# Log entry, crystals of space group P-6m2 that contain phosphorus: minimum optical phonon frequency, maximum zone-centre phonon frequency without LO shift and lattice parameter a

We ran SevenNet-l3i5 calculations in SevenNet 0.13.0 on 9 crystals of space group P-6m2 that contain phosphorus and collected their minimum optical phonon frequency, maximum zone-centre phonon frequency without LO shift and lattice parameter a in the table below. The mean atomic mass column is taken from the formula, not from any of the runs.

```
crystal	min. optical phonon at Γ (cm⁻¹)	max. phonon at Γ, no LO shift (cm⁻¹)	mean atomic mass (u)	a (Å)
Sc2InAs2P	-40	369.7	64	4.5503
Sc2GaAs2P	-44	384.9	57	4.3698
TaWMo2P4	-140	461.2	85	4.1848
Sr2NiCuP2	80	260.6	60	4.0295
TaNbPC	-100	486.8	79	4.0113
Fe2SbP	152	332.9	66	3.6266
Ti2PBr	171	464.6	52	3.3763
Ta2AsP	122	341.9	117	3.3712
Fe2BiP	88	315.9	88	3.3480
```

The lattice parameter a ranges from 3.3480 Å for Fe2BiP up to 4.5503 Å for Sc2InAs2P. On the whole, the lattice parameter a goes down as the minimum optical phonon frequency goes up. Expect some exceptions. Take Sc2InAs2P (minimum optical phonon frequency -40 cm⁻¹, lattice parameter a 4.5503 Å) and TaWMo2P4 (minimum optical phonon frequency -140 cm⁻¹, lattice parameter a 4.1848 Å). The first has the higher minimum optical phonon frequency, but its lattice parameter a is larger, which goes against the trend. If you see a negative entry among these phonon frequencies, it is an imaginary frequency. That alone is enough to say the structure is not stable in this form.